# Computed change in volume per atom, distance to the site's neighbours and density of states near the Fermi level of point defects in crystals that contain silver

We consider 14 point defects in crystals that contain silver. Their change in volume per atom, distance to the site's neighbours and density of states near the Fermi level were computed in the unnamed plane-wave code at the PBEsol level and are listed below.

```
crystal      crystal structure                      defect  change in volume (%)  mean distance to neighbours (Å)  DOS within 0.4 eV of the Fermi level (states/eV per atom)
K2Ag8Te3Se3               Pmm2  Ba-doped, cell of 32 atoms                 -0.12                             3.88                                                       0.29
In4Ag3                    Amm2                      25% Cd                 -2.54                             3.06                                                       0.32
InAg3               Cu3Au type  Pb-doped, cell of 32 atoms                  2.46                             3.04                                                       0.29
CuAg5Sn2                    Pm                      25% Pb                  1.58                             2.98                                                       0.26
InAgSe2                   R-3m                    3.85% Bi                  1.20                             2.95                                                       0.33
Ti2CuAg                   P4mm  Sc-doped, cell of 32 atoms                  1.06                             2.91                                                       0.62
AlAgTe2                     Pm                    12.5% Cd                  0.76                             2.87                                                       0.47
AgMo                    P2_1/m  Ti-doped, cell of 32 atoms                 -0.08                             2.84                                                       0.58
In2Ag                   I4/mcm  Cu-doped, cell of 24 atoms                 -1.47                             2.83                                                       0.37
Ag                    P6_3/mmc  Cu-doped, cell of 36 atoms                 -0.80                             2.82                                                       0.28
AgAu2Pt3                    C2                    8.33% Li                 -0.66                             2.79                                                       0.74
ScAgSn                   P-62m  Al-doped, cell of 27 atoms                 -1.35                             2.75                                                       0.35
Co2CuAg                  P-6m2                      25% Au                  7.38                             2.70                                                       0.93
Ag5Pb2O6                 P-31m                     5.56% N                 -0.62                             2.15                                                       0.09
```

For these crystals, the change in volume per atom and the distance to the site's neighbours appear to be unrelated.